The table below lists the band gap, mean nearest-neighbour distance and energy above the bulk of 13 sheets that contain cadmium, all of which I calculated with r2SCAN+D3(BJ) in VASP.

```
crystal	form	band gap (eV)	mean nearest-neighbour distance (Å)	energy above the bulk (J/m²)
Zn3CdCl8	single layer	5.10	2.483	0.205
CdCl2	4 layers	4.29	2.643	0.205
ZnCdBr2Cl2	2 layers	4.00	2.553	0.208
CdBr2	single layer	3.96	2.790	0.194
CdMoTeO6	2 layers	3.46	1.863	0.564
CdI2	3 layers	2.77	3.002	0.193
Cd2I3Cl	2 layers	2.54	2.871	0.177
CdGeBr6	3 layers	1.76	2.532	0.203
CdSn5O6	single layer	1.75	2.162	0.552
CdPSe3	2 layers	1.75	2.316	0.289
CdPbTe2	2 layers	1.03	2.881	0.265
CdSnS2	2 layers	0.74	2.540	0.341
CdSnTeSe	2 layers	0.00	2.760	0.322
```

There is a rough trend in the table. The crystals with a larger mean nearest-neighbour distance usually have a lower energy above the bulk. An example that breaks the pattern is CdSnTeSe compared with Zn3CdCl8. Its mean nearest-neighbour distance (2.760 Å) is larger than that of Zn3CdCl8 (2.483 Å), and still its energy above the bulk (0.322 J/m²) is higher than the 0.205 J/m² of Zn3CdCl8. CdPbTe2 and CdGeBr6 also do not follow the pattern. With 2.881 Å, CdPbTe2 has the larger mean nearest-neighbour distance of the two (CdGeBr6 has 2.532 Å), but its energy above the bulk is higher: 0.265 J/m² for CdPbTe2 and 0.203 J/m² for CdGeBr6. Of all the crystals in the table, CdMoTeO6 has the highest energy above the bulk (0.564 J/m²) and Cd2I3Cl the lowest (0.177 J/m²). I split the table into the 3 crystals that contain tin and the rest. The first group has a mean energy above the bulk of 0.405 J/m², the second one of 0.250 J/m².